Crystals of space group Cmmm: volume per atom and maximum zone-centre phonon frequency without LO shift

We report calculated volume per atom and maximum zone-centre phonon frequency without LO shift for 12 crystals of space group Cmmm. Calculations used MACE-MPA-0 in MACE. The mean atomic mass column is obtained from composition alone, not from the calculations.

```
crystal	volume per atom (Å³)	mean atomic mass (u)	max. phonon at Γ, no LO shift (cm⁻¹)
TaAsSe4	25.1	95.3	207.25
KScBr4	38.3	67.3	258.71
TaAsS4	21.5	64.0	361.07
Ta5NbC6	11.2	89.1	607.02
CrPbO4	12.2	53.9	618.07
ZrSnO4	13.0	45.7	711.36
Ti3PbO8	11.6	39.9	717.46
NbFeO4	11.5	35.5	740.78
ZrGeO4	11.5	38.0	742.10
La3Al2RuO9	11.6	47.7	743.25
YWO4	13.6	56.1	772.19
ZrSiO4	10.5	30.6	803.85
```

ZrSiO4 has the highest maximum zone-centre phonon frequency without LO shift in the table (803.85 cm⁻¹), and TaAsSe4 has the lowest maximum zone-centre phonon frequency without LO shift (207.25 cm⁻¹). In most cases the maximum zone-centre phonon frequency without LO shift is lower where the mean atomic mass is higher.

Compared with Ti3PbO8, YWO4 has a higher mean atomic mass (56.1 u against 39.9 u), while its maximum zone-centre phonon frequency without LO shift is higher (772.19 cm⁻¹ against 717.46 cm⁻¹). La3Al2RuO9 and NbFeO4 also depart from the trend. La3Al2RuO9 has the higher mean atomic mass (47.7 u against 35.5 u), but its maximum zone-centre phonon frequency without LO shift is higher than that of NbFeO4 (743.25 cm⁻¹ against 740.78 cm⁻¹). For ZrSiO4 803.85 cm⁻¹, ZrGeO4 742.10 cm⁻¹, ZrSnO4 711.36 cm⁻¹, where a single element is replaced by its heavier homologue, the maximum zone-centre phonon frequency without LO shift falls at every step. The 8 crystals that contain oxygen have a mean maximum zone-centre phonon frequency without LO shift of 731.13 cm⁻¹, against 358.51 cm⁻¹ for the remainder.